## Table of surface energy, band gap and electron affinity for films with (11-20) faces

Below are 15 films with (11-20) faces with their surface energy, band gap and electron affinity. All values were calculated with PBEsol using VASP.

```
crystal,crystal structure,film,surface energy (J/m²),band gap (eV),electron affinity (eV)
BeO(11-20),wurtzite,5.4 Å,1.6,5.904,1.5
LaGaO3(11-20),R-3c,8.3 Å,1.1,2.739,3.5
AlGaSbAs(11-20),R3m,4.2 Å,0.5,1.437,3.8
NaBiS2(11-20),R-3m,8.1 Å,0.5,1.801,3.0
HgSe(11-20),wurtzite,8.7 Å,0.2,0.751,4.7
Pb2SeS(11-20),P3m1,5.0 Å,0.2,1.716,2.8
SrAl2InSb(11-20),P3m1,4.5 Å,0.5,0.538,3.5
Al3In2As3P2(11-20),R3m,8.1 Å,0.7,1.175,4.2
AlGa2As3(11-20),P3m1,4.0 Å,0.6,1.612,3.8
CdPb3S4(11-20),R-3m,8.2 Å,0.3,1.459,3.4
GaIn4Sb3As2(11-20),R3m,6.7 Å,0.5,0.194,4.5
Zn2CdSe2S(11-20),P3m1,8.1 Å,0.4,1.798,4.0
AlTlAsP(11-20),P3m1,6.2 Å,0.5,0.475,4.8
GeSnPCl(11-20),R3m,7.8 Å,0.4,0.431,4.2
MgCdTeS(11-20),R3m,8.6 Å,0.3,1.824,4.0
```

Crystals with a larger electron affinity mostly have a smaller band gap. MgCdTeS(11-20) goes against this: its electron affinity is larger than that of CdPb3S4(11-20) (4.0 eV against 3.4 eV), yet its band gap is larger (1.824 eV against 1.459 eV).